Calculated maximum atomic spin moment and density of states near the Fermi level for point defects in crystals that contain cobalt

This table lists the maximum atomic spin moment and density of states near the Fermi level of 14 point defects in crystals that contain cobalt. We calculate all values with LDA in CP2K. A prior relaxation with PBEsol provides the crystal structures for these calculations.

```
crystal     crystal structure                                             defect  max. spin moment of an atom (μB)  DOS within 0.4 eV of the Fermi level (states/eV per atom)
Mn2CoNiSb2                R3m                         Bi-doped, cell of 24 atoms                              3.74                                                       0.44
CoNi                   P4/mmm                                             25% Fe                              2.68                                                       1.04
Co                        hcp                                           6.25% Zn                              1.60                                                       0.94
FeCoB2                   Amm2      25% Ni, +2% biaxial strain in the (100) plane                              1.11                                                       0.60
Co2Ge                    Pnma                                             25% As                              0.71                                                       0.98
CaCo2As2               I4/mmm                                             10% Cu                              0.67                                                       0.66
LaCoCuSi2               I-4m2                         Ni-doped, cell of 25 atoms                              0.66                                                       0.65
Al3CoCu2               P4/mmm                       Cu vacancy, cell of 23 atoms                              0.59                                                       0.32
ZrCoH3                   Cmcm                                             25% Ni                              0.45                                                       0.41
Al9Co7                  Pm-3m  Al-on-Co antisite (site 2 of 3), cell of 32 atoms                              0.41                                                       0.51
InCo3BiS2                R-3m                         Sn-doped, cell of 28 atoms                              0.19                                                       0.58
Zr6Al16Co7              Fm-3m  Zr-on-Co antisite (site 1 of 2), cell of 29 atoms                              0.00                                                       0.80
CoNiSi2                  Pmm2                       Ni vacancy, cell of 31 atoms                              0.00                                                       0.43
Al2CoNi3                 P4mm                         Ga-doped, cell of 24 atoms                              0.00                                                       1.18
```

We see no clear link between the maximum atomic spin moment and the density of states near the Fermi level across this table. The Cu vacancy in Al3CoCu2 shows the lowest density of states near the Fermi level (0.32 states/eV per atom), while Ga-doped Al2CoNi3 shows the highest (1.18 states/eV per atom).